Here are the mean nearest-neighbour distance, density and density of states near the Fermi level I got for 9 crystals of space group Pmm2 that contain carbon. All values were calculated in the unnamed plane-wave code with PBE.

| crystal | mean nearest-neighbour distance (Å) | density (g/cm³) | DOS within 0.2 eV of the Fermi level (states/eV per atom) |
|---|---|---|---|
| GeSn2C | 2.2585 | 5.903 | 0.452 |
| TaGeSnC | 2.2575 | 7.992 | 0.541 |
| Nb2CN | 2.2441 | 7.819 | 0.551 |
| NbWCN | 2.2118 | 11.697 | 0.124 |
| TaWCN | 2.2079 | 15.063 | 0.122 |
| Si2SnC | 2.1144 | 4.379 | 0.260 |
| Si2GeC | 2.0966 | 3.696 | 0.128 |
| SiGe4C3 | 2.0693 | 4.975 | 0.147 |
| SnC7 | 1.6566 | 5.329 | 0.060 |

The smallest mean nearest-neighbour distance belonged to SnC7 (1.6566 Å) and the largest mean nearest-neighbour distance to GeSn2C (2.2585 Å). Crystals with a larger mean nearest-neighbour distance mostly had a higher density of states near the Fermi level as well. This did not hold for TaWCN compared with SiGe4C3. With a larger mean nearest-neighbour distance of 2.2079 Å against 2.0693 Å, TaWCN still had a lower density of states near the Fermi level, 0.122 states/eV per atom against 0.147 states/eV per atom.